Maximum zone-centre phonon frequency without LO shift, effective hole mass and electronic permittivity of crystals of space group R3m that contain sulfur

This table covers maximum zone-centre phonon frequency without LO shift, effective hole mass and electronic permittivity for 14 crystals of space group R3m that contain sulfur. The numbers come from calculations. They were run in the unnamed plane-wave code with r2SCAN.

```
crystal,"max. phonon at Γ, no LO shift (cm⁻¹)",hole mass (mₑ),electronic relative permittivity
Zn2SeS,332.70,0.365,5.871
Zn3CdSe2S2,334.17,0.331,5.950
Zn4CdSe2S3,338.16,0.416,5.827
ZnS,341.06,0.439,5.411
Mg2SeS,391.84,0.713,4.010
Mg4CdSe2S3,394.81,0.681,4.270
ZnAlAsS,409.76,0.305,6.755
ZnBeS2,570.67,0.492,5.185
ZnBe3SeS3,620.14,0.458,5.287
Be3CdSeS3,623.15,0.514,5.502
Be4CdSe2S3,641.02,0.697,5.398
AuCSN,2190.56,0.603,4.753
CuCSN,2200.47,0.701,4.597
LiCSN,2211.11,1.399,2.470
```

Compare the effective hole mass with the electronic permittivity. Crystals with a larger effective hole mass mostly have a lower electronic permittivity. This is a tendency, not a rule. Not every pair fits. Be3CdSeS3 has the larger effective hole mass, 0.514 mₑ compared with 0.458 mₑ for ZnBe3SeS3. Its electronic permittivity, 5.502, is higher than the 5.287 of ZnBe3SeS3. The same kind of exception appears with Be4CdSe2S3 and ZnBeS2. Be4CdSe2S3 has the larger effective hole mass of the two. It has 0.697 mₑ, and ZnBeS2 has 0.492 mₑ. The electronic permittivity of Be4CdSe2S3 is nonetheless higher. Be4CdSe2S3 has 5.398, and ZnBeS2 has 5.185.